**Computed values for crystals that contain calcium: birefringence, electronic permittivity and band gap**

This table collects the calculated birefringence, electronic permittivity and band gap of 7 crystals that contain calcium. All values come from PBE calculations carried out in VASP. As is usual for PBE, the band gaps given here are likely to be smaller than those measured.

| crystal | structure | birefringence, extraordinary less ordinary index | electronic relative permittivity | band gap (eV) |
|---|---|---|---|---|
| KCaF3 | cubic perovskite | 0.000 | 2.0 | 6.1 |
| CsCaBrCl2 | P4/mmm | 0.013 | 2.8 | 4.9 |
| CaZnF4 | P4/mmm | −0.006 | 2.5 | 4.1 |
| CaZrO3 | cubic perovskite | 0.000 | 4.6 | 3.3 |
| CaTiO3 | P4mm | −0.162 | 4.8 | 2.3 |
| Sr3CaPtO6 | R-3c | 0.077 | 4.6 | 2.3 |
| CaNbAsO6 | P312 | −0.405 | 4.3 | 2.3 |

Taking the 4 crystals that contain oxygen separately gives a mean band gap of 2.5 eV, while the remaining crystals average 5.0 eV. Crystals with a higher electronic permittivity tend to have a smaller band gap. One departure from the tendency involves CaZrO3 and CaNbAsO6. Although CaZrO3 has the higher electronic permittivity of the two, at 4.6 against 4.3, its band gap of 3.3 eV is larger than the 2.3 eV of CaNbAsO6.